For 7 crystals that contain zirconium I calculated the minimum direct gap and static permittivity with PBE, using VASP, and collected the results in the table below.

| crystal | minimum direct gap (eV) | static relative permittivity |
|---|---|---|
| ZrGeO4 (P2_1) | 3.0 | 22.11 |
| ZrHfO4 (I4_1/a) | 4.4 | 114.48 |
| ZrHf2TiO8 (I-42m) | 3.5 | 52.72 |
| Li2ZrTeO6 (R3) | 3.2 | 22.70 |
| ZrGeO4 (Pmn2_1) | 1.8 | 24.14 |
| ZrSiO4 (I-4m2) | 3.5 | 35.92 |
| Ba2ZrSnO6 (Fm-3m) | 3.7 | 27.95 |

There is a general tendency for the minimum direct gap to be larger when the static permittivity is higher, but it is a tendency, not a strict rule. For ZrHf2TiO8 and Ba2ZrSnO6, the static permittivity is 52.72 and 27.95, and the minimum direct gap is 3.5 eV and 3.7 eV. Here the crystal with the higher static permittivity has the smaller minimum direct gap, against the tendency. In this set, ZrHfO4 has the largest minimum direct gap, 4.4 eV, and ZrGeO4 (Pmn2_1) the smallest, 1.8 eV.